### Computed densities of states near the Fermi level across crystals that contain sulfur

For this exercise we computed the densities of states near the Fermi level of 8 crystals that contain sulfur with optB88-vdW, using CP2K, and collected the results in the following table. The crystal structures used here had been relaxed beforehand with r2SCAN+rVV10. The column with the mean atomic mass is derived from the formula and does not come from the calculations.

```
crystal   structure  mean atomic mass (u)  DOS within 0.2 eV of the Fermi level (states/eV per atom)
VWSe2S2        P3m1                    76                                                      0.567
TiWSe2S2       P3m1                    76                                                      0.325
ZrWSe2S2       P3m1                    83                                                      0.311
Ti2CS2       I4/mmm                    34                                                      0.308
HfWSe2S2       P3m1                    97                                                      0.282
Sn2CS2       I4/mmm                    63                                                      0.275
WSnS4          P3m1                    72                                                      0.234
Hf2CS2       I4/mmm                    87                                                      0.092
```

The density of states near the Fermi level is highest for VWSe2S2, at 0.567 states/eV per atom, and lowest for Hf2CS2, at 0.092 states/eV per atom. If you compare the mean atomic mass with the density of states near the Fermi level, you will not find a consistent pattern in this table. In TiWSe2S2 0.325 states/eV per atom, ZrWSe2S2 0.311 states/eV per atom, HfWSe2S2 0.282 states/eV per atom, where only one element changes down a group of the periodic table, each step brings a lower density of states near the Fermi level. These results do not establish that every crystal listed can be made, and some of them exist only on paper.